Calculations with LDA in SIESTA 5.4.2 were carried out for 13 crystals of space group I4/mmm that contain indium, and the resulting mean nearest-neighbour distance and density are tabulated below. No calculation is needed for the mean atomic mass, which is determined by the formula of each crystal.

```
crystal       mean nearest-neighbour distance (Å)  mean atomic mass (u)  density (g/cm³)
Ca2In2O5                                    2.187                 43.31              5.1
InO                                         2.189                 65.41              6.1
Ba3In2O5F2                                  2.314                 63.30              6.5
Cr2In                                       2.494                 72.94              8.8
V2In                                        2.586                 72.23              7.9
InSe                                        2.668                 96.90              6.7
Ti2In                                       2.823                 70.18              6.6
Al2In                                       2.858                 56.26              5.0
Al3In                                       2.907                 48.94              4.5
In2AgAu11Sn2                                2.913                171.35             15.9
In3Ag                                       3.130                113.08              8.6
AlIn3                                       3.134                 92.86              6.7
In                                          3.252                114.82              7.6
```

On the whole, a higher mean atomic mass is accompanied by a higher density, though some exceptions occur. An exception to this is found in In and Cr2In. The mean atomic mass of In is higher (114.82 u against 72.94 u), yet its density is lower, at 7.6 g/cm³ compared with 8.8 g/cm³. Although the atoms of In are heavier, In is the less dense of the two. This is explained by the volume per atom: 25.1 Å³ for In against 13.8 Å³ for Cr2In. Since density is mean atomic mass divided by volume per atom, the larger volume more than makes up for the heavier atoms. The same is observed for InSe relative to V2In: with 96.90 u against 72.23 u, the mean atomic mass of InSe is higher, and yet its density is lower, at 6.7 g/cm³ compared with 7.9 g/cm³. It may be asked why InSe is less dense than V2In despite its heavier atoms. The answer lies in the volume per atom, which is 24.0 Å³ for InSe and 15.2 Å³ for V2In. Density being mass per volume, the larger volume decides the comparison. If the crystals that contain aluminium are taken separately, 3 in number, their mean density is found to be 5.4 g/cm³, compared with 8.0 g/cm³ for the remainder. At one end of the range lies In2AgAu11Sn2, whose density of 15.9 g/cm³ is the highest in the table. At the other end lies Al3In, with 4.5 g/cm³.